# Results for crystals of space group P-43m: density, formation energy, band gap and mean nearest-neighbour distance

Calculated density, formation energy, band gap and mean nearest-neighbour distance are given for 10 crystals of space group P-43m. The calculations used PBEsol and were run in GPAW 26.7.0.

\begin{tabular}{lrrrr}
\hline
crystal & density (g/cm³) & formation energy (eV/atom) & band gap (eV) & mean nearest-neighbour distance (Å) \\
\hline
Ag4SO & 6.4 & -0.0144 & 0.8 & 2.09 \\
Zn3CuS4 & 4.3 & -0.6294 & 0.0 & 2.28 \\
Nb2Cd3P4 & 5.6 & -0.0286 & 0.0 & 2.49 \\
Mg4Cl5F3 & 2.7 & -2.1090 & 3.4 & 2.52 \\
Ti4PdPt3Si4 & 8.3 & -0.8977 & 0.9 & 2.52 \\
Ge5Sn3 & 5.5 & 0.0353 & 0.0 & 2.56 \\
Ga3InSb4 & 5.6 & -0.1087 & 0.0 & 2.68 \\
K4SnS4 & 2.5 & -0.9756 & 1.9 & 2.75 \\
SrLi3GaTe4 & 4.1 & -0.6973 & 0.8 & 2.76 \\
RbK3Na4Te4 & 2.9 & -0.8967 & 2.0 & 3.34 \\
\hline
\end{tabular}

Crystals with a higher formation energy tend to have a smaller band gap, though not in every case. Ag4SO and Zn3CuS4 do not follow this tendency. Ag4SO has the higher formation energy (−0.0144 eV/atom against −0.6294 eV/atom), but its band gap (0.8 eV) is larger than that of Zn3CuS4 (0.0 eV).